Density and mean nearest-neighbour distance in a set of crystals of three elements

This table holds calculated density and mean nearest-neighbour distance for 9 crystals of three elements. The method was vdW-DF3-opt2, run in Quantum ESPRESSO 7.5. Unlike the other values, the mean atomic mass is simply worked out from the formula.

```
crystal   structure  mean atomic mass (u)  density (g/cm³)  mean nearest-neighbour distance (Å)
ZrSeS            P1                  67.4              4.7                                 2.60
CaSnSe2      P4/mmm                  79.2              5.0                                 2.98
Zn4Se3S       P-43m                  66.3              5.0                                 2.39
Cd2SeS        I-42d                  84.0              5.1                                 2.58
Zn2CdSe3       Imm2                  80.0              5.4                                 2.49
AlSbO3          R3m                  39.3              5.7                                 1.91
Zn2CdO3        Imm2                  48.5              6.0                                 2.02
AlPbTe3       P-31m                 123.4              6.5                                 2.85
Cd2SiO4      I4/mmm                  45.3              7.1                                 1.93
```

- The mean nearest-neighbour distance ranges from 1.91 Å for AlSbO3 to 2.98 Å for CaSnSe2.
- On the whole, a crystal with a larger mean nearest-neighbour distance also has a higher mean atomic mass. This is a tendency, not a law.
- Compare ZrSeS and Zn2CdSe3. ZrSeS has the larger mean nearest-neighbour distance, 2.60 Å against 2.49 Å. But its mean atomic mass, 67.4 u, is lower than the 80.0 u of Zn2CdSe3.